Crystals that contain indium and their effective hole mass, effective electron mass and band gap

Calculations with SIESTA at the LDA level have now been completed for 10 crystals that contain indium, and the table gives their effective hole mass, effective electron mass and band gap. These results rest on structures relaxed earlier with PBE. Unlike the other columns, the mean atomic mass comes from the formula and not from the calculations.

```
crystal              hole mass (mₑ)  electron mass (mₑ)  band gap (eV)  mean atomic mass (u)
Y2GaInO6 (P-6m2)                1.2                0.36            2.0                 45.83
AlGa2In3AsP5 (P1)               0.1                0.07            0.6                 61.72
AlInAsP (R3m)                   0.2                0.08            1.0                 61.92
ScIn5N6 (Cm)                    0.3                0.08            0.4                 58.59
Al2GaInO6 (Cm)                  4.7                0.27            1.8                 33.45
AlGa3InP5 (R3m)                 0.2                0.13            1.0                 50.58
Al2GaInAs2P2 (P3m1)             0.3                0.10            0.7                 56.29
Mg4NbInO8 (I-4)                 3.6                0.40            2.5                 30.92
Al2Ga3In3P8 (P3m1)              0.3                0.12            0.7                 53.46
AlGaInP3 (P3m1)                 0.2                0.11            0.9                 50.74
```

Among these crystals, Mg4NbInO8 has the largest band gap (2.5 eV) and ScIn5N6 the smallest (0.4 eV). Where the effective electron mass is larger, the band gap is usually larger too.

Against this trend, Al2Ga3In3P8 has a larger effective electron mass than AlInAsP (0.12 mₑ and 0.08 mₑ), but its band gap of 0.7 eV is smaller than the 1.0 eV of AlInAsP. Averaged over the 3 crystals that contain oxygen, the band gap is 2.1 eV, compared with 0.8 eV for all others. Band gaps calculated with LDA are usually smaller than measured ones.